Crystals of space group P4/mmm: Debye temperature, volume per atom and Young's modulus

Below are Debye temperature, volume per atom and Young's modulus of 6 crystals of space group P4/mmm. All values were calculated with SG4 in VASP 6.6.1.

```
crystal  elastic Debye temperature (K)  volume per atom (Å³)  Young's modulus (GPa)
Sc2GaAg                          324.8                18.995                 103.62
Sc2GaCu                          381.6                17.589                 120.71
Sc2AlGa                          384.7                18.547                 101.41
Sc2ZnGa                          387.8                18.127                 123.00
Al2RhRu                          543.7                13.129                 309.31
Al2CoRu                          583.1                12.300                 300.10
```

Volume per atom spans from 12.300 Å³ for Al2CoRu to 18.995 Å³ for Sc2GaAg. A larger volume per atom generally goes with a lower Young's modulus here, though not in every case. One exception: the volume per atom of Sc2GaAg is larger than that of Sc2AlGa, 18.995 Å³ against 18.547 Å³, yet its Young's modulus, 103.62 GPa, is higher than 101.41 GPa. Volume per atom averages 14.659 Å³ over the 3 crystals that contain aluminium and 18.237 Å³ over the remaining ones.